We look at the Young's modulus and minimum optical phonon frequency of 11 crystals that contain lead. The numbers are calculated, not measured. The method is GFN1-xTB, and the program is tblite.

```
crystal            Young's modulus (GPa)  min. optical phonon at Γ (cm⁻¹)
Ge6SnPb (Pm)                        63.4                            19.29
CdPb5Se6 (C2/m)                     70.5                            30.24
Si5Sn2Pb (Pm)                       72.3                            26.48
Mo6PbSe4S4 (P-1)                    72.3                            65.20
Ge7Pb (I-42m)                       75.6                            46.27
ZnPb4Se5 (I4/mmm)                   78.9                            22.22
Si4Ge5Pb (I-4m2)                    80.8                            34.08
Ru3PbO8 (Cmmm)                      96.5                           105.47
Si5PbN8 (Pm)                       164.2                            70.35
Si4GePbN8 (Pm)                     166.2                            67.17
Si4GePbN8 (F-43m)                  324.6                           146.32
```

The Young's modulus and the minimum optical phonon frequency tend to go together. A higher Young's modulus mostly comes with a higher minimum optical phonon frequency. One exception is ZnPb4Se5 against Mo6PbSe4S4. ZnPb4Se5 has the higher Young's modulus (78.9 GPa against 72.3 GPa). Yet its minimum optical phonon frequency is lower: 22.22 cm⁻¹ against 65.20 cm⁻¹.